The table lists the reflectance at 589 nm and extinction coefficient at 193 nm of 7 crystals that contain selenium. All values were calculated with MS-PBEl in VASP. Before these calculations, the structures had been relaxed with r2SCAN.

```
crystal        structure  reflectance at 589 nm (%)  extinction coefficient at 193 nm
Al2TeSeS              Cc                      19.28                             2.004
Al3GaTe2Se2S2         P1                      20.76                             1.986
Ga2TeSeS              Cc                      24.25                             1.969
AlGaTeSeS             Cc                      21.82                             1.960
AlGa3Te2Se2S2         P1                      23.62                             1.944
ZnWSe4              Pnc2                      53.23                             1.638
ZnCdW2Se8             P2                      52.55                             1.586
```

In most cases, a higher reflectance at 589 nm goes with a lower extinction coefficient at 193 nm. Exceptions may occur. One exception is Ga2TeSeS compared with AlGaTeSeS: Ga2TeSeS has the higher reflectance at 589 nm of the two (24.25 % against 21.82 %), yet its extinction coefficient at 193 nm is higher (1.969 against 1.960). Whether each of these crystals can actually be made is not shown by such calculations. Some are known only on paper.